**Crystals that contain boron: degree of spin polarisation near the Fermi level, maximum atomic spin moment and density of states near the Fermi level**

This table covers 12 crystals that contain boron. It gives their degree of spin polarisation near the Fermi level, maximum atomic spin moment and density of states near the Fermi level, calculated with r2SCAN. The program was VASP 6.6.1. A relaxation with PBEsol preceded these calculations.

| crystal | structure | degree of spin polarisation (%) | max. spin moment of an atom (μB) | DOS within 0.2 eV of the Fermi level (states/eV per atom) |
|---|---|---|---|---|
| GdRh3B | Pm-3m | 14.6 | 6.83 | 0.478 |
| GdCoAgB2 | I-4m2 | 23.7 | 6.81 | 0.555 |
| Mn2GaB | Pmn2_1 | 32.8 | 2.71 | 0.447 |
| Mn2GeB | Pmn2_1 | 19.9 | 2.56 | 0.512 |
| Mn3B4 | Immm | 1.8 | 2.37 | 0.323 |
| MnFeW4B4 | P4/m | 12.4 | 2.26 | 0.325 |
| MnB | Cmcm | 2.2 | 2.19 | 0.296 |
| FeCuBC | Amm2 | 29.9 | 2.07 | 0.445 |
| MnCr4FeB4 | P4/m | 13.9 | 2.07 | 0.561 |
| Fe2CoCuB4 | Imm2 | 21.2 | 1.24 | 0.414 |
| CeGa3B3 | R3m | 78.7 | 1.21 | 0.707 |
| FeB2 | P6/mmm | 49.2 | 0.91 | 0.628 |

The highest density of states near the Fermi level belongs to CeGa3B3, at 0.707 states/eV per atom. The lowest density of states near the Fermi level belongs to MnB, at 0.296 states/eV per atom. There is a positive tendency. Where the degree of spin polarisation near the Fermi level is higher, the density of states near the Fermi level is mostly higher too. Not every pair fits. For FeCuBC the degree of spin polarisation near the Fermi level is 29.9 % and the density of states near the Fermi level is 0.445 states/eV per atom. For MnCr4FeB4 they are 13.9 % and 0.561 states/eV per atom. The density of states near the Fermi level of FeCuBC is lower, although its degree of spin polarisation near the Fermi level is higher. Split the table. The 6 crystals that contain manganese average 0.411 states/eV per atom in density of states near the Fermi level. The others average 0.538 states/eV per atom.